## Surface energy and mean nearest-neighbour distance of films that contain germanium

For 8 films that contain germanium I computed surface energy and mean nearest-neighbour distance at the SevenNet-0 level in SevenNet 0.13.0. The table gives the values.

| crystal | crystal structure | film | surface energy (J/m²) | mean nearest-neighbour distance (Å) |
|---|---|---|---|---|
| GeO2(001) | Pbcn | 9.6 Å | 1.00 | 1.808 |
| Ni2Ge(001) | Pnma | 7.3 Å | 1.42 | 2.389 |
| CaNiGe(100) | P4/nmm | 10.3 Å | 0.73 | 2.547 |
| YAuGe(11-20) | P6_3mc | 6.7 Å | 0.93 | 2.755 |
| CsGeBr3(11-20) | R3m | 4.0 Å | 0.06 | 2.778 |
| PtGe2(010) | Pnnm | 12.4 Å | 0.79 | 2.511 |
| Cu2GeSe3(010) | Cc | 5.9 Å | 0.25 | 2.392 |
| PdPtSiGe(010) | P2_1/m | 3.6 Å | 0.97 | 2.405 |

The largest mean nearest-neighbour distance in the table belongs to CsGeBr3(11-20) (2.778 Å), the smallest to GeO2(001) (1.808 Å). On the whole, a larger mean nearest-neighbour distance goes with a lower surface energy in this table. This does not hold for YAuGe(11-20) and Cu2GeSe3(010). Although YAuGe(11-20) has the larger mean nearest-neighbour distance (2.755 Å against 2.392 Å), its surface energy of 0.93 J/m² is higher than that of Cu2GeSe3(010), 0.25 J/m². I obtain almost equal mean nearest-neighbour distances for YAuGe(11-20) and CsGeBr3(11-20), 2.755 Å and 2.778 Å, yet a surface energy of 0.93 J/m² for YAuGe(11-20) and 0.06 J/m² for CsGeBr3(11-20).